### Point defects in crystals that contain tin compared by distance to the site's neighbours and change in volume per atom

UPET calculations with PET-OMat-S gave the distance to the site's neighbours and change in volume per atom of the 12 point defects in crystals that contain tin in the table.

```
crystal    crystal structure                                              defect  mean distance to neighbours (Å)  change in volume (%)
Cu3Sn2Bi               P-3m1                                              25% As                            2.706                 -2.51
WSn3O8                  Pmmm                                            11.1% Ga                            2.055                 -1.75
Si3Sn                   P3m1                          Sb-doped, cell of 36 atoms                            2.600                  0.02
PtSn4                   Ccce                                            16.7% Pd                            2.841                  0.09
SnSe               rock salt                          Ge-doped, cell of 32 atoms                            2.989                  0.39
MnAuSn          half-Heusler                                              25% Zn                            2.770                  0.39
YAuSn                 P6_3mc                                            8.33% Cd                            3.007                  0.58
Si2Sn                  I-4m2                                               5% As                            2.529                  0.79
Si4SnC5                  R3m                                             6.67% B                            1.979                  1.61
Si5Ge3Sn2                R3m                          Sb-doped, cell of 30 atoms                            2.743                  2.47
Zr4Ge3Sn                P3m1  16.7% Sb, +2.4% biaxial strain in the (0001) plane                            3.094                  3.92
GeSn2N4                   Pm                           S-doped, cell of 28 atoms                            2.452                  4.10
```

The largest change in volume per atom belongs to S-doped GeSn2N4, at 4.10 %, and the smallest change in volume per atom to Cu3Sn2Bi with 25% As, at -2.51 %. No pattern connecting change in volume per atom and distance to the site's neighbours emerges from this table. Crystals that contain germanium (3 in the table) average 3.50 % in change in volume per atom, while the others average -0.04 %.